# Calculated density and mean nearest-neighbour distance for crystals that contain titanium

Calculations with SevenNet-0 in SevenNet were carried out for 12 crystals that contain titanium, and the resulting density and mean nearest-neighbour distance are tabulated below. The mean atomic mass is not a calculated result but follows from the formula.

| crystal | structure | mean atomic mass (u) | density (g/cm³) | mean nearest-neighbour distance (Å) |
|---|---|---|---|---|
| TiRe7 | P2/m | 168.9 | 18.573 | 2.6677 |
| TiW | CsCl type | 115.9 | 12.236 | 2.7335 |
| TiMo7 | P2/m | 89.9 | 9.371 | 2.6745 |
| TiMo3N2 | Imm2 | 60.6 | 8.143 | 2.0966 |
| Hf2TiO6 | Immm | 55.6 | 8.890 | 2.1341 |
| BaTi2PbO6 | P4/mmm | 53.6 | 6.939 | 2.1596 |
| ZrHfTiMoSi8 | P2 | 53.2 | 5.860 | 2.5726 |
| Sr2TiBiO6 | Fm-3m | 52.8 | 6.081 | 2.1831 |
| HfTi2Ge3O9 | P4mm | 42.4 | 5.404 | 1.9666 |
| ZrTiVN3 | P-3m1 | 38.7 | 6.264 | 2.1484 |
| YTiAl2O6 | P-3m1 | 28.7 | 4.324 | 1.9328 |
| TiVO4 | I4_1md | 27.1 | 4.266 | 1.9439 |

TiW has the largest mean nearest-neighbour distance of the table, 2.7335 Å, and YTiAl2O6 the smallest, 1.9328 Å. Crystals with a higher mean atomic mass tend to have a larger mean nearest-neighbour distance as well. An exception is TiMo3N2: its mean atomic mass is higher than that of Sr2TiBiO6 (60.6 u against 52.8 u), yet its mean nearest-neighbour distance is smaller (2.0966 Å against 2.1831 Å).

No statement on whether these crystals can be made is implied by the calculations. Some of them have not been made and exist only on paper.